### Data for crystals that contain indium: basal-plane product of resistivity and mean free path and minimum optical phonon frequency

For 7 crystals that contain indium, the basal-plane product of resistivity and mean free path and minimum optical phonon frequency were calculated with PBEsol, using the unnamed plane-wave code. The values are given in the table below.

| crystal | structure | basal-plane product of resistivity and mean free path (×10⁻¹⁶ Ω m²) | min. optical phonon at Γ (cm⁻¹) |
|---|---|---|---|
| InAu2 | I4/mcm | 14.3 | 33.19 |
| In2Au2SnSb | P-4m2 | 13.3 | 41.98 |
| InCuAuSb | P3m1 | 10.8 | 84.05 |
| InAuPd2Sn2 | P-3m1 | 10.1 | 47.32 |
| In2Cu | P4/mmm | 9.5 | 66.03 |
| InCuAg2 | I4/mmm | 8.6 | 85.78 |
| InPd2Sb | P-6m2 | 8.2 | 112.67 |

Crystals with a higher minimum optical phonon frequency mostly have a smaller basal-plane product of resistivity and mean free path. An exception is found in InCuAuSb and InAuPd2Sn2: InCuAuSb has the higher minimum optical phonon frequency of the two (84.05 cm⁻¹ against 47.32 cm⁻¹), yet its basal-plane product of resistivity and mean free path is larger than that of InAuPd2Sn2 (10.8 ×10⁻¹⁶ Ω m² against 10.1 ×10⁻¹⁶ Ω m²). Whether each of these crystals can actually be made is not established by such calculations. Some are known only on paper.